Values of entropy at 298 K, formation energy and mean nearest-neighbour distance are given for 7 crystals of space group I4_1/amd. All were obtained from PET-OMAD-S calculations performed with UPET 0.3.1.

| crystal | entropy at 298 K (J/(K·mol of atoms)) | formation energy (eV/atom) | mean nearest-neighbour distance (Å) |
|---|---|---|---|
| MoB | 17.7 | −0.56 | 2.08 |
| CaSi2 | 27.0 | −0.43 | 2.55 |
| SrSi2 | 30.3 | −0.43 | 2.60 |
| WB | 21.5 | −0.41 | 2.10 |
| SiGe2 | 28.4 | 0.01 | 2.40 |
| Ge2Sn | 38.2 | 0.04 | 2.55 |
| Ge2C | 22.7 | 0.55 | 2.04 |

In general, the entropy at 298 K is higher where the mean nearest-neighbour distance is larger. Although MoB has a larger mean nearest-neighbour distance than Ge2C (2.08 Å and 2.04 Å), its entropy at 298 K of 17.7 J/(K·mol of atoms) is lower than the 22.7 J/(K·mol of atoms) of Ge2C. Ge2Sn has the highest entropy at 298 K in the table, 38.2 J/(K·mol of atoms). The lowest value, 17.7 J/(K·mol of atoms), belongs to MoB.